## Poisson's ratio, maximum zone-centre phonon frequency without LO shift, elastic constant C12 and minimum optical phonon frequency of crystals of space group R3c

The workflow computed Poisson's ratio, maximum zone-centre phonon frequency without LO shift, elastic constant C12 and minimum optical phonon frequency for 9 crystals of space group R3c. It used PET-OMat-S as the method and UPET 0.3.1 as the program. The results are collected in the following table.

```json
[
  {"crystal": "CrCoO3", "Poisson's ratio": 0.2507, "max. phonon at Γ, no LO shift (cm⁻¹)": 626, "C12 (GPa)": 123.8, "min. optical phonon at Γ (cm⁻¹)": 239.73},
  {"crystal": "MnGeO3", "Poisson's ratio": 0.2686, "max. phonon at Γ, no LO shift (cm⁻¹)": 681, "C12 (GPa)": 139.1, "min. optical phonon at Γ (cm⁻¹)": 155.00},
  {"crystal": "Zr3CN", "Poisson's ratio": 0.2687, "max. phonon at Γ, no LO shift (cm⁻¹)": 554, "C12 (GPa)": 114.1, "min. optical phonon at Γ (cm⁻¹)": 146.70},
  {"crystal": "MnSnO3", "Poisson's ratio": 0.2995, "max. phonon at Γ, no LO shift (cm⁻¹)": 628, "C12 (GPa)": 122.1, "min. optical phonon at Γ (cm⁻¹)": 139.72},
  {"crystal": "AlInS3", "Poisson's ratio": 0.3098, "max. phonon at Γ, no LO shift (cm⁻¹)": 348, "C12 (GPa)": 65.8, "min. optical phonon at Γ (cm⁻¹)": 82.68},
  {"crystal": "AlGaS3", "Poisson's ratio": 0.3148, "max. phonon at Γ, no LO shift (cm⁻¹)": 369, "C12 (GPa)": 69.6, "min. optical phonon at Γ (cm⁻¹)": 99.56},
  {"crystal": "ZnSiS3", "Poisson's ratio": 0.3441, "max. phonon at Γ, no LO shift (cm⁻¹)": 386, "C12 (GPa)": 78.0, "min. optical phonon at Γ (cm⁻¹)": 75.81},
  {"crystal": "Ag3BiS3", "Poisson's ratio": 0.3495, "max. phonon at Γ, no LO shift (cm⁻¹)": 303, "C12 (GPa)": 17.5, "min. optical phonon at Γ (cm⁻¹)": 17.74},
  {"crystal": "Au3PS3", "Poisson's ratio": 0.3864, "max. phonon at Γ, no LO shift (cm⁻¹)": 417, "C12 (GPa)": 29.9, "min. optical phonon at Γ (cm⁻¹)": 25.72}
]
```

In this table, a higher minimum optical phonon frequency tends to go with a higher elastic constant C12. The tendency has exceptions. CrCoO3 and MnGeO3 are an example of an exception. Although the minimum optical phonon frequency of CrCoO3 is higher, at 239.73 cm⁻¹ against 155.00 cm⁻¹, its elastic constant C12 is lower, at 123.8 GPa against 139.1 GPa. Of the crystals in the table, 5 contain sulfur. Their mean elastic constant C12 is 52.2 GPa. For the rest the mean is 124.8 GPa.